### Point defects in crystals that contain oxygen: calculated maximum gap near the Fermi level and maximum atomic spin moment

Calculations with LDA in FLEUR MaX-R8.1 give the maximum gap near the Fermi level and maximum atomic spin moment listed below for 6 point defects in crystals that contain oxygen. All calculations use crystal structures that had previously been relaxed with r2SCAN.

```
crystal	crystal structure	defect	max. gap near the Fermi level (eV)	max. spin moment of an atom (μB)
Mg2ZnO3	P-6m2	25% Cu	0.217	0.596
SrTiO3	I4/mcm	16.7% N	0.771	0.456
Li2O	antifluorite	P-doped, cell of 48 atoms	3.020	0.442
In2O3	R-3c	25% Li	1.990	0.333
In2CdO4	spinel	25% Mg	1.305	0.117
CaWO4	I4_1/a	Ta-doped, cell of 24 atoms	3.895	0.106
```

Of all crystals listed, Mg2ZnO3 with 25% Cu has the largest maximum atomic spin moment (0.596 μB), while Ta-doped CaWO4 has the smallest (0.106 μB). The maximum gap near the Fermi level broadly runs against the maximum atomic spin moment: where the maximum atomic spin moment is larger, the maximum gap near the Fermi level is mostly smaller. One exception concerns P-doped Li2O and In2CdO4 with 25% Mg. The maximum atomic spin moment is larger for P-doped Li2O (0.442 μB) than for In2CdO4 with 25% Mg (0.117 μB), while the maximum gap near the Fermi level of P-doped Li2O, at 3.020 eV, is larger than that of In2CdO4 with 25% Mg, at 1.305 eV.